Ionisation energy, minimum direct gap and surface energy of films that contain oxygen from calculation

Calculations with r2SCAN+rVV10 in the unnamed plane-wave code supply the ionisation energy, minimum direct gap and surface energy of the 10 films that contain oxygen gathered in the following table.

\begin{tabular}{lrrrrr}
\hline
crystal & crystal structure & film & ionisation energy (eV) & minimum direct gap (eV) & surface energy (J/m²) \\
\hline
NaCoO2(11-20) & R-3m & 7.2 Å & 3.666 & 0.46 & 2.30 \\
AlWO4(110) & C2/m & 14.5 Å & 5.619 & 1.08 & 1.87 \\
CdO(001) & P4\_2/mnm & 7.2 Å & 5.941 & 0.83 & 1.24 \\
Nb2O5(010) & Pmmn & 19.3 Å & 6.086 & 2.24 & 0.95 \\
In2O3(11-20) & R-3c & 5.5 Å & 6.755 & 1.29 & 1.66 \\
TaVO5(010) & P2\_1/m & 7.5 Å & 6.944 & 2.09 & 0.78 \\
ZrTiO4(100) & Pmma & 7.8 Å & 6.947 & 3.32 & 1.00 \\
MoPbO4(001) & I4\_1/a & 9.2 Å & 7.088 & 2.92 & 0.51 \\
TaInO4(001) & P2/c & 5.2 Å & 7.206 & 3.39 & 1.61 \\
TaGaO4(010) & P2/c & 16.7 Å & 7.939 & 3.84 & 1.72 \\
\hline
\end{tabular}

Between NaCoO2(11-20) and TaGaO4(010) lies the full spread in ionisation energy, from 3.666 eV to 7.939 eV. As a rule, the minimum direct gap tends to be larger where the ionisation energy is higher.

Against this tendency, CdO(001) has a higher ionisation energy than AlWO4(110) (5.941 eV against 5.619 eV) but a smaller minimum direct gap (0.83 eV against 1.08 eV). Splitting the table, the 3 crystals that contain tantalum average 7.363 eV in ionisation energy, and the rest 6.015 eV.